Calculated substitution energy, maximum gap near the Fermi level, distance to the site's neighbours and change in volume per atom for nitrogen-doped crystals

This table records the calculated substitution energy, maximum gap near the Fermi level, distance to the site's neighbours and change in volume per atom for 6 nitrogen-doped crystals. All calculations were done with LDA in Quantum ESPRESSO.

| crystal | crystal structure | defect | substitution energy (eV) | max. gap near the Fermi level (eV) | mean distance to neighbours (Å) | change in volume (%) |
|---|---|---|---|---|---|---|
| HfSn3O8 | C2/m | N-doped, cell of 24 atoms | 4.79 | 1.4 | 2.0902 | 0.972 |
| NbAlO4 | Cmmm | N-doped, cell of 24 atoms | 5.01 | 1.2 | 1.9634 | 0.649 |
| Zr3HfO8 | Pmm2 | N-doped, cell of 24 atoms | 5.78 | 2.8 | 2.4218 | 0.601 |
| SrO | rock salt | N-doped, cell of 32 atoms | 5.74 | 2.2 | 2.5635 | 0.577 |
| Cu2O | Pn-3m | N-doped, cell of 24 atoms | 2.39 | 0.7 | 1.7700 | −0.435 |
| SiC | R3m | N-doped, cell of 40 atoms | −0.85 | 1.4 | 1.9012 | −0.496 |

On the whole, the maximum gap near the Fermi level was larger where the distance to the site's neighbours was larger, although the tendency was not strict. Comparing N-doped NbAlO4 with N-doped SiC went against the tendency: the distance to the site's neighbours of N-doped NbAlO4 was larger (1.9634 Å against 1.9012 Å), yet its maximum gap near the Fermi level was smaller (1.2 eV against 1.4 eV).

The defects were neutral, and their energies referred to atoms exchanged with the pure elements.